This table summarises the minimum direct gaps of 18 crystals of four elements. The values are not measured but were calculated with PBEsol in VASP. The column of mean atomic mass is obtained from the formula of each crystal rather than from the calculations.

```
crystal,structure,minimum direct gap (eV),mean atomic mass (u)
BaNi2P2O8,R-3,1.53,34.20
CaGaTlN2,Cm,0.69,68.44
MgZnPF,P-6m2,0.18,34.91
Sc2Al3In2N7,Cm,2.43,35.61
Sr2AlBiO6,Fm-3m,0.25,50.72
TaNbGa2O8,P2,3.32,45.11
AlIn4As2P3,Cm,0.56,72.90
Rb2TaNbO6,Pm,2.45,54.08
Cu6HS2Cl,C2,0.84,48.19
AlIn3B2N6,Cm,0.67,39.76
Mg3Zn3Ga4N8,C2,1.06,36.67
Zr2HfGeO8,I-4,4.30,46.80
HgSiH2O4,Pm,1.17,36.84
Sc4Al3GaN8,Pm,0.58,27.66
Y6ScInN8,P2/m,0.40,50.33
LaIn2SbO6,P-3m1,2.29,58.63
SrCaHf2O6,Fm-3m,3.65,58.07
YScAl2O6,I-42m,3.00,28.38
```

In these data, knowledge of the mean atomic mass gives little indication of the minimum direct gap. The minimum direct gap ranges from 0.18 eV for MgZnPF to 4.30 eV for Zr2HfGeO8.